**Calculated density of states near the Fermi level, density and lattice parameter a of crystals of space group P-62m that contain silicon**

Here 14 crystals of space group P-62m that contain silicon are set side by side by their density of states near the Fermi level, density and lattice parameter a. Every value was computed with PBEsol using Quantum ESPRESSO.

```
crystal      DOS within 0.2 eV of the Fermi level (states/eV per atom)  density (g/cm³)  a (Å)
Au6Si2C                                                           0.36            14.23  7.780
NbReSi                                                            0.69            11.60  6.822
ZrRuSi                                                            0.44             7.84  6.643
Pt6Si2Ge                                                          0.20            16.37  6.614
NbCrSi                                                            0.51             7.00  6.587
TiPdSi                                                            0.56             6.96  6.386
NbMnSi                                                            0.68             7.26  6.362
TaMnSi                                                            0.60            10.98  6.333
TiIrSi                                                            0.68            10.42  6.262
MnPdSi                                                            0.69             7.93  6.189
Ni6Si2B                                                           0.44             7.76  6.075
TiNiSi                                                            0.64             5.83  6.039
Ti3Co3Si2Ge                                                       0.74             6.46  5.972
TiCoSi                                                            0.71             5.95  5.953
```

At one end of the range stands Au6Si2C, whose lattice parameter a of 7.780 Å is the largest here. At the other end is TiCoSi, with 5.953 Å. In most cases, the crystals with the larger lattice parameter a are also the ones with the higher density. Not every crystal follows suit. Although NbCrSi exceeds TiIrSi in lattice parameter a, with 6.587 Å against 6.262 Å, its density of 7.00 g/cm³ is lower than that of TiIrSi, which is 10.42 g/cm³.